The table lists the mean nearest-neighbour distance, elastic constant C13 and formation energy of 10 crystals of space group R3m that contain silver, calculated with PET-OMat-S in UPET.

\begin{tabular}{lrrr}
\hline
crystal & mean nearest-neighbour distance (Å) & C13 (GPa) & formation energy (eV/atom) \\
\hline
CoNi4AgSn2 & 2.5481 & 96.14 & 0.0431 \\
AlCu3Ag & 2.5917 & 80.49 & 0.0064 \\
Co2Cu2Ag & 2.5484 & 79.17 & 0.2545 \\
Al2NiCu4Ag & 2.5096 & 78.32 & -0.1522 \\
ScAgS2 & 2.5187 & 49.61 & -1.2324 \\
AgSbS2 & 2.5852 & 46.49 & -0.1351 \\
InAgSeS & 2.7546 & 44.49 & -0.3392 \\
SrAg4SbP & 2.7857 & 31.12 & -0.2757 \\
Li4CuAgAs2 & 2.6084 & 22.36 & -0.4733 \\
Li5AlAgSn & 2.7565 & 10.33 & -0.2647 \\
\hline
\end{tabular}

At 0.2545 eV/atom, the formation energy of Co2Cu2Ag is the highest in the set. The formation energy of ScAgS2, −1.2324 eV/atom, is the lowest. In general, a higher elastic constant C13 goes with a higher formation energy in this table. The tendency does not hold for ScAgS2 and Li5AlAgSn. Although ScAgS2 has a higher elastic constant C13 (49.61 GPa against 10.33 GPa), its formation energy is lower (−1.2324 eV/atom against −0.2647 eV/atom). Of the crystals listed, 3 contain sulfur. Their mean formation energy is −0.5689 eV/atom, while the others average −0.1231 eV/atom.